Computed band gap and ionisation energy for a set of single layers that contain sulfur

The table below gives the band gap and ionisation energy for 6 single layers that contain sulfur. All values were obtained from PBE+D3(BJ) calculations carried out in GPAW 26.7.0. The crystal structures used in these calculations had been relaxed beforehand with PBE.

| crystal | band gap (eV) | ionisation energy (eV) |
|---|---|---|
| GaS | 2.275 | 6.00 |
| Ga3SeS2 | 2.160 | 5.94 |
| Bi4TeS5 | 1.015 | 6.30 |
| Bi2Te2S | 0.847 | 5.69 |
| Bi4Te3S3 | 0.478 | 5.55 |
| GeSnSe2S2 | 0.402 | 5.78 |

For the majority of entries, a crystal whose band gap is larger than that of another also has a higher ionisation energy. Comparing GaS and Bi4TeS5 shows a deviation from this behaviour, since GaS combines a larger band gap (2.275 eV against 1.015 eV) with an ionisation energy that is lower (6.00 eV against 6.30 eV).